**Table: distance to the site's neighbours, maximum gap near the Fermi level and change in volume per atom for point defects in crystals that contain iodine**

Here we collect 7 point defects in crystals that contain iodine and their distance to the site's neighbours, maximum gap near the Fermi level and change in volume per atom. Every value was calculated with PBE+D3(BJ), using VASP.

```json
[
  {"crystal": "LiInI2Br2", "crystal structure": "P2/m", "defect": "Zn-doped, cell of 24 atoms", "mean distance to neighbours (Å)": 2.7735, "max. gap near the Fermi level (eV)": 1.3, "change in volume (%)": -2.89},
  {"crystal": "MgI2", "crystal structure": "CdI2 type", "defect": "S-doped, cell of 27 atoms", "mean distance to neighbours (Å)": 2.5102, "max. gap near the Fermi level (eV)": 3.2, "change in volume (%)": -1.05},
  {"crystal": "BiI", "crystal structure": "C2/m", "defect": "Pb-doped, cell of 24 atoms", "mean distance to neighbours (Å)": 3.2037, "max. gap near the Fermi level (eV)": 0.4, "change in volume (%)": -0.52},
  {"crystal": "Bi4I3Br", "crystal structure": "Cm", "defect": "Pb-doped, cell of 24 atoms", "mean distance to neighbours (Å)": 3.1952, "max. gap near the Fermi level (eV)": 0.4, "change in volume (%)": -0.20},
  {"crystal": "BiSbS2I2", "crystal structure": "Pmc2_1", "defect": "Pb-doped, cell of 24 atoms", "mean distance to neighbours (Å)": 2.8706, "max. gap near the Fermi level (eV)": 1.6, "change in volume (%)": -0.05},
  {"crystal": "SbSeI", "crystal structure": "Pnma", "defect": "12.5% Pb", "mean distance to neighbours (Å)": 3.0938, "max. gap near the Fermi level (eV)": 1.3, "change in volume (%)": 0.69},
  {"crystal": "TiPI", "crystal structure": "P3m1", "defect": "Se-doped, cell of 27 atoms", "mean distance to neighbours (Å)": 2.5480, "max. gap near the Fermi level (eV)": 0.6, "change in volume (%)": 1.03}
]
```

There is a rough trend that the maximum gap near the Fermi level is smaller where the distance to the site's neighbours is larger. The trend breaks for Pb-doped BiSbS2I2 and Se-doped TiPI. Pb-doped BiSbS2I2 has a distance to the site's neighbours of 2.8706 Å and Se-doped TiPI one of 2.5480 Å, yet the maximum gap near the Fermi level is 1.6 eV for Pb-doped BiSbS2I2 and 0.6 eV for Se-doped TiPI, so larger for Pb-doped BiSbS2I2.